### Computed formation energy and mean nearest-neighbour distance for crystals of space group P4/mmm

What follows are the calculated formation energy and mean nearest-neighbour distance of 9 crystals of space group P4/mmm. The method was PET-OMat-S, and the program was UPET 0.3.1.

```
crystal   formation energy (eV/atom)  mean nearest-neighbour distance (Å)
FeCo2Ni                        -0.03                                 2.49
TiAlRu2                        -0.74                                 2.63
VCoSi2                         -0.34                                 2.50
GaTlSeS                        -0.24                                 2.79
GePbSe2                        -0.32                                 2.99
La6AlSb                        -0.39                                 3.52
Al7Sn                           0.07                                 2.87
Al5CoRu4                       -0.62                                 2.57
In2Rh                          -0.31                                 2.77
```

The formation energy spans a range from -0.74 eV/atom for TiAlRu2 to 0.07 eV/atom for Al7Sn. The mean nearest-neighbour distance and the formation energy do not follow each other in any obvious way.